The table lists the minimum optical phonon frequency and transverse speed of sound of 11 crystals that contain phosphorus. All values were calculated with PET-OMat-S in UPET 0.3.1.

```
crystal            min. optical phonon at Γ (cm⁻¹)  transverse speed of sound (km/s)
GaB3P4 (P-43m)                                 180                              5.36
B4SbAsP2 (R3m)                                  94                              4.98
NbP (WC type)                                  341                              4.28
NbP (I4_1md)                                   178                              4.10
GaAlP2 (P-4m2)                                 121                              3.92
Nb3AsP2 (Fdd2)                                 127                              3.78
InBSbP (R3m)                                    72                              2.85
AlIn2AsP2 (P3m1)                                45                              2.73
Al2In4P3N3 (P3m1)                               28                              2.53
Ga4InSb4P (R3m)                                 29                              2.21
In2SbP (P-4m2)                                  51                              2.17
```

A higher minimum optical phonon frequency usually goes with a higher transverse speed of sound in this table. Not all pairs follow the trend. NbP (I4_1md) has a higher minimum optical phonon frequency than B4SbAsP2 (178 cm⁻¹ vs. 94 cm⁻¹). Its transverse speed of sound is lower, though: 4.10 km/s vs. 4.98 km/s. Likewise, In2SbP does not follow the tendency when set against Al2In4P3N3. Its minimum optical phonon frequency is 51 cm⁻¹, while Al2In4P3N3 has 28 cm⁻¹. So In2SbP has the higher minimum optical phonon frequency. Its transverse speed of sound of 2.17 km/s is still lower than the 2.53 km/s of Al2In4P3N3. The 3 crystals that contain niobium have a mean minimum optical phonon frequency of 215 cm⁻¹. The rest average 78 cm⁻¹. The minimum optical phonon frequency is highest for NbP (WC type) and lowest for Al2In4P3N3. The two values are 341 cm⁻¹ and 28 cm⁻¹. Not every crystal here is known to be makeable. Some exist only on paper. These calculations do not settle that question.